## Calculated shear modulus and lattice parameter a for crystals of space group Pmc2_1

Listed are 6 crystals of space group Pmc2_1. For each, shear modulus and lattice parameter a were calculated with PET-MAD-S 1.6+D3(BJ), using UPET 0.3.1.

| crystal | shear modulus (GPa) | a (Å) |
|---|---|---|
| BiSbS2I2 | 11.2 | 4.13 |
| Mo2TeSe3 | 34.4 | 3.37 |
| WMoTeSe3 | 32.4 | 3.36 |
| Sb2SeSI2 | 10.2 | 4.11 |
| B2PN | 204.8 | 2.85 |
| Al2PN | 73.3 | 3.44 |

Among the crystals listed, shear modulus is highest for B2PN and lowest for Sb2SeSI2, with 204.8 GPa and 10.2 GPa respectively. The data show a general tendency for shear modulus to fall as lattice parameter a rises. Al2PN departs from the tendency relative to WMoTeSe3: lattice parameter a 3.44 Å against 3.36 Å, shear modulus 73.3 GPa against 32.4 GPa. Its shear modulus is thus higher although its lattice parameter a is larger. Mean shear modulus: 25.7 GPa for the 3 crystals that contain selenium, 96.4 GPa for the rest.